Sheets that contain bromine: calculated ionisation energy and minimum direct gap

This memo covers 7 sheets that contain bromine. For each one the table gives the ionisation energy and minimum direct gap, calculated with PBE in GPAW with local orbitals.

\begin{tabular}{lrr}
\hline
crystal & ionisation energy (eV) & minimum direct gap (eV) \\
\hline
GaCuBr4 & 4.8 & 0.348 \\
GaAuBr4 & 5.2 & 0.767 \\
GaAgBr4 & 6.0 & 1.442 \\
LiGaBr4 & 6.7 & 2.167 \\
PbBr2 & 6.7 & 3.100 \\
CdBr2 & 7.3 & 3.404 \\
CaBr2 & 7.6 & 5.290 \\
\hline
\end{tabular}

The ionisation energy ranges from 4.8 eV for GaCuBr4 to 7.6 eV for CaBr2. Minimum direct gap and ionisation energy broadly move together. Most crystals with a larger minimum direct gap also have a higher ionisation energy. Taking only the 4 crystals that contain gallium, I get a mean ionisation energy of 5.7 eV, compared with 7.2 eV for all other entries.